## Results for point defects in crystals that contain germanium: distance to the site's neighbours and change in volume per atom

The distance to the site's neighbours and change in volume per atom of 13 point defects in crystals that contain germanium were computed at the PET-MAD-S 1.6 level with UPET. The table below gives the results.

| crystal | crystal structure | defect | mean distance to neighbours (Å) | change in volume (%) |
|---|---|---|---|---|
| Cu2HgGeS4 | I-42m | 10% Cd | 2.53 | 2.0 |
| Si3GeSn4 | R3m | 6.25% In, +1% biaxial strain in the (0001) plane | 2.74 | 0.2 |
| Si2Ge3Sn7 | P3m1 | 14.3% Ga | 2.64 | -3.9 |
| Si3Ge4Sn3 | Cm | Al-doped, cell of 30 atoms | 2.57 | 0.6 |
| CaAgGe | P-62m | 16.7% In | 3.16 | 1.6 |
| Ga13Ge2 | R-3m | N-doped, cell of 30 atoms | 1.74 | -1.4 |
| WMoSi3Ge | Cm | 16.7% Ga | 2.65 | -0.1 |
| SiGe7 | R3m | 14.3% As | 2.49 | 2.9 |
| Si2GeSn | P3m1 | 12.5% Bi | 2.69 | 0.9 |
| Si5Ge3 | R3m | 5% As | 2.47 | 0.6 |
| Si7Ge | R3m | Al-doped, cell of 32 atoms | 2.40 | 0.8 |
| GeSn | wurtzite | 5.56% P | 2.65 | -0.2 |
| Si3GeO8 | P2/m | 8.33% B | 1.94 | 1.2 |

Across the table, the distance to the site's neighbours ranged from 1.74 Å for N-doped Ga13Ge2 to 3.16 Å for CaAgGe with 16.7% In. In this set, the change in volume per atom did not follow the distance to the site's neighbours in any clear way. Si2Ge3Sn7 with 14.3% Ga and Si2GeSn with 12.5% Bi had nearly the same distance to the site's neighbours (2.64 Å and 2.69 Å) but clearly different changes in volume per atom (-3.9 % and 0.9 %).